Calculations with LDA in Quantum ESPRESSO provided the density, band gap and formation energy of 8 crystals that contain oxygen, which are listed in the table below. The mean atomic mass requires no calculation, since it is determined by the formula alone.

```
crystal,structure,mean atomic mass (u),density (g/cm³),band gap (eV),formation energy (eV/atom)
LiNbO3,R-3,29.57,4.6,3.9,-2.88
ZrHfPb2O6,Pmm2,78.01,9.3,2.1,-2.84
Sr2ZrTiO6,P4/mmm,41.03,5.4,2.4,-3.59
Ta2O5,Pmm2,63.13,8.8,2.1,-3.21
BaSrCuBrO2,R-3m,66.73,4.9,2.4,-2.30
CoPdO2,R-3m,49.34,8.4,0.0,-1.16
HfGeO3,cubic perovskite,59.82,7.6,1.5,-2.45
MgSiO3,Pbcn,20.08,3.2,4.8,-3.19
```

- Of all entries, ZrHfPb2O6 shows the highest density and MgSiO3 the lowest, with values of 9.3 g/cm³ and 3.2 g/cm³.
- In general, a larger band gap goes with a lower density, although the trend is not strict.
- The trend does not hold for ZrHfPb2O6 and CoPdO2. Although the band gap of ZrHfPb2O6 is larger, at 2.1 eV compared with 0.0 eV, its density is higher: 9.3 g/cm³ against 8.4 g/cm³.

Measured volumes are usually slightly larger than those from LDA, and measured densities correspondingly slightly lower.